We ran MACE-MPA-0 calculations in MACE for 12 crystals of space group C2 that contain oxygen and report their Young's modulus and bulk modulus in the following table.

<table>
<tr><th>crystal</th><th>Young's modulus (GPa)</th><th>bulk modulus (GPa)</th></tr>
<tr><td>Si4Ge3CO16</td><td>77.66</td><td>28</td></tr>
<tr><td>Zr6NbGeO16</td><td>95.25</td><td>199</td></tr>
<tr><td>LuB3O6</td><td>64.97</td><td>88</td></tr>
<tr><td>SrCaZr2Nb4O16</td><td>126.58</td><td>133</td></tr>
<tr><td>LuSc5Ta2O14</td><td>206.84</td><td>148</td></tr>
<tr><td>HfSiSn2O8</td><td>28.01</td><td>19</td></tr>
<tr><td>LaYTa2O8</td><td>160.02</td><td>138</td></tr>
<tr><td>LaYNb2O8</td><td>126.26</td><td>120</td></tr>
<tr><td>HfTiSi6O16</td><td>50.33</td><td>18</td></tr>
<tr><td>Si4GeC3O16</td><td>108.16</td><td>40</td></tr>
<tr><td>Al5BO</td><td>71.56</td><td>62</td></tr>
<tr><td>ScGaSi2O7</td><td>177.28</td><td>152</td></tr>
</table>

As a rule, the bulk modulus tends to be higher where the Young's modulus is higher. Against the tendency, the bulk modulus of SrCaZr2Nb4O16 is lower than that of Zr6NbGeO16 (133 GPa against 199 GPa), even though SrCaZr2Nb4O16 has the higher Young's modulus (126.58 GPa against 95.25 GPa). The highest Young's modulus belongs to LuSc5Ta2O14, at 206.84 GPa. The lowest belongs to HfSiSn2O8, at 28.01 GPa.